## Log entry: quasiparticle mass enhancement and maximum lasting d-shell moment of crystals of space group I4/mmm that contain germanium

For 6 crystals of space group I4/mmm that contain germanium I ran PBEsol+DMFT calculations in w2dynamics to get the quasiparticle mass enhancement and maximum lasting d-shell moment. The values are in the table. The crystal structures had been relaxed with PBEsol before these calculations. The DMFT results are for the paramagnetic state at 600 K.

```
crystal   mass enhancement  max. lasting moment of a d shell (μB)
LaCo2Ge2              1.39                                  0.266
YFe2Ge2               1.68                                  0.618
FeSiGe                1.43                                  0.252
LaRh2Ge2              1.06                                  0.070
BaCo2Ge2              1.26                                  0.119
LaRu2Ge2              1.10                                  0.072
```

Where the maximum lasting d-shell moment is larger, the quasiparticle mass enhancement is usually larger too. The rule is not strict. LaCo2Ge2 and FeSiGe do not fit the trend: maximum lasting d-shell moment 0.266 μB against 0.252 μB, yet quasiparticle mass enhancement 1.39 against 1.43, so the quasiparticle mass enhancement of LaCo2Ge2 is smaller. Taking only the 3 crystals that contain lanthanum, I get a mean quasiparticle mass enhancement of 1.18. The others give 1.46. Of all rows, YFe2Ge2 shows the largest quasiparticle mass enhancement, at 1.68. The smallest quasiparticle mass enhancement belongs to LaRh2Ge2, at 1.06.